Calculations with PBE in VASP supplied the net spin moment per atom, formation energy and volume per atom shown here for 12 crystals of space group Fm-3m that contain antimony.

```
crystal	net moment per atom (μB)	formation energy (eV/atom)	volume per atom (Å³)
Ba2GdSbO6	0.700	-2.65	15.78
ScMn2SbO6	1.000	-1.53	12.69
Li7Ni9Sb8	0.000	-0.38	16.08
Ni21B6Sb2	0.000	-0.26	10.18
Zn7Ni9Sb8	0.000	-0.19	16.80
Co21B6Sb2	0.643	-0.18	10.11
Co12Ni8B6Sb3	0.468	-0.16	10.45
Zn7Co8RuSb8	0.000	-0.16	16.36
Ca3Co8Sb4	0.520	-0.15	16.97
Zn7Co9Sb2As6	0.085	-0.13	15.24
AlFe6SbN2	1.078	-0.08	11.45
Mn9Zn7Sb8	0.727	0.01	17.77
```

Between net spin moment per atom and formation energy, the table shows no evident link. The 4 crystals that contain nickel have a mean net spin moment per atom of 0.117 μB, the others one of 0.594 μB.